Calculated maximum gap near the Fermi level and defect formation energy across zinc vacancies

Listed below are 12 zinc vacancies with their maximum gap near the Fermi level and defect formation energy, all calculated with PBEsol in Quantum ESPRESSO.

```
crystal     crystal structure                                                                  defect  max. gap near the Fermi level (eV)  defect formation energy (eV)
Mg2ZnO3                    Cc                                            Zn vacancy, cell of 35 atoms                                 2.4                           6.3
MgZnGe2O6                  R3                                            Zn vacancy, cell of 39 atoms                                 3.2                           6.0
ScZnGaO4                  R3m                                            Zn vacancy, cell of 27 atoms                                 2.6                           6.0
CaMgZnO3                 P3m1                                            Zn vacancy, cell of 23 atoms                                 2.1                           5.6
Sc2ZnSiO6              P2_1/c                                            Zn vacancy, cell of 39 atoms                                 4.4                           4.8
ZnS                  wurtzite                                            Zn vacancy, cell of 35 atoms                                 2.2                           4.1
Zn3SeS2                   R3m                              Zn vacancy (site 1 of 6), cell of 35 atoms                                 1.5                           3.8
ZnCdHgSe3                Imm2                                            Zn vacancy, cell of 29 atoms                                 0.2                           2.9
MgZnTe2                  P3m1                                            Zn vacancy, cell of 35 atoms                                 1.3                           2.6
MgZn2Te3                P-4m2                              Zn vacancy (site 1 of 2), cell of 23 atoms                                 1.4                           2.5
Zn3SiGe2N6               C2/m                              Zn vacancy (site 2 of 2), cell of 35 atoms                                 1.5                           2.1
NaZnAs                 P4/nmm  Zn vacancy, +2.25% biaxial strain in the (001) plane, cell of 23 atoms                                 0.4                           1.3
```

The Zn vacancy in Sc2ZnSiO6 has the largest maximum gap near the Fermi level in the table, at 4.4 eV, and the Zn vacancy in ZnCdHgSe3 the smallest, at 0.2 eV. Defect formation energy and maximum gap near the Fermi level tend to rise together here: where the defect formation energy is higher, the maximum gap near the Fermi level is usually larger too. The Zn vacancy in Mg2ZnO3 and the Zn vacancy in Sc2ZnSiO6 run against this tendency: the Zn vacancy in Mg2ZnO3 has the higher defect formation energy of the two (6.3 eV against 4.8 eV), yet its maximum gap near the Fermi level is smaller (2.4 eV against 4.4 eV).

All defects are neutral. Their energies refer to atoms exchanged with the pure elements.